The table below lists the band gap and volume per atom of 11 crystals of space group Amm2, calculated with rSCAN in VASP 6.6.1. Unlike the other columns, the mean atomic mass comes straight from the formula and not from the calculations.

| crystal | mean atomic mass (u) | band gap (eV) | volume per atom (Å³) |
|---|---|---|---|
| Cu4Au3PdSn4 | 118.9 | 0.0 | 17.736 |
| Cu2Ag3AuSn2 | 110.6 | 0.0 | 17.408 |
| Hf2SnPb3O9 | 82.8 | 3.2 | 14.015 |
| BaSrHf2O6 | 67.8 | 4.2 | 14.083 |
| IrWO5 | 65.2 | 0.0 | 13.109 |
| BaCaHf2O6 | 63.0 | 4.3 | 13.979 |
| AlIn3O4 | 54.4 | 1.7 | 16.737 |
| Nb4Cr4CN3 | 52.8 | 0.0 | 11.319 |
| Mg2ZnCdSeS3 | 50.2 | 2.1 | 23.243 |
| HfV3Si8 | 46.3 | 0.0 | 13.800 |
| Mg2Zn2SeS3 | 44.3 | 2.8 | 21.798 |

In this table, the volume per atom and the band gap show no clear relation. The 4 crystals that contain hafnium have a mean volume per atom of 13.969 Å³, the others one of 17.336 Å³. Hf2SnPb3O9 and HfV3Si8 have nearly the same volume per atom (14.015 Å³ and 13.800 Å³), but their band gap differs clearly: 3.2 eV against 0.0 eV.